Calculated values (optB86b-vdW, VASP 6.6.1) of the ionisation energy, electron affinity and minimum direct gap are listed for 6 films that contain magnesium. The crystal structures were relaxed beforehand with PBEsol.

```
crystal	crystal structure	film	ionisation energy (eV)	electron affinity (eV)	minimum direct gap (eV)
MgO(001)	–	10 Å, Mg at the surface	5.43	1.95	3.49
Mg2SeS(010)	Pmmn	10.6 Å	5.20	3.10	2.47
Mg3Ge2O5(001)	–	10 Å, Ge at the surface	5.18	3.37	2.62
Mg2SnS3(010)	Immm	13.7 Å	4.48	3.40	1.14
MgZnO2(11-20)	P3m1	6.5 Å	5.94	3.70	2.24
MgCd2S3(11-20)	P3m1	4.1 Å	6.31	3.84	2.46
```

The minimum direct gap tends to be smaller where the electron affinity is larger. An exception: the electron affinity of MgCd2S3(11-20) is larger than that of Mg2SnS3(010) (3.84 eV against 3.40 eV), but its minimum direct gap is larger (2.46 eV against 1.14 eV). Mg3Ge2O5(001) and Mg2SnS3(010) have nearly the same electron affinity (3.37 eV and 3.40 eV) but clearly different minimum direct gaps: 2.62 eV and 1.14 eV. The minimum direct gap is largest for MgO(001) (3.49 eV) and smallest for Mg2SnS3(010) (1.14 eV). The 3 crystals that contain sulfur have a mean minimum direct gap of 2.02 eV, the others one of 2.78 eV.